Calculations with vdW-DF-cx in SIESTA 5.4.2 gave the mean nearest-neighbour distance and surface energy of the 10 films with (110) faces listed here.

```
crystal      crystal structure    film  mean nearest-neighbour distance (Å)  surface energy (J/m²)
Co3Ni(110)              P4/mmm   6.9 Å                                2.394                    3.3
V2MnCo(110)             P4/mmm   6.1 Å                                2.393                    3.1
NiPt(110)               P4/mmm  17.1 Å                                2.593                    2.8
HfRu(110)            CsCl type   9.1 Å                                2.716                    2.8
MnNi(110)            CsCl type  10.3 Å                                2.447                    2.5
Li2O(110)         antifluorite  13.1 Å                                2.002                    1.2
ZnSnP2(110)              I-42d   7.9 Å                                2.416                    0.9
Si2Sn(110)              I4/mmm   7.1 Å                                2.652                    0.9
LiAlF4(110)              P-43m  11.7 Å                                1.744                    0.5
GaBi(110)          zinc blende   9.0 Å                                2.772                    0.5
```

The largest mean nearest-neighbour distance was found for GaBi(110), at 2.772 Å. The smallest mean nearest-neighbour distance belonged to LiAlF4(110), at 1.744 Å. No clear relation between mean nearest-neighbour distance and surface energy was seen in this table. MnNi(110) and ZnSnP2(110) had nearly the same mean nearest-neighbour distance (2.447 Å and 2.416 Å), but their surface energy differed clearly (2.5 J/m² against 0.9 J/m²).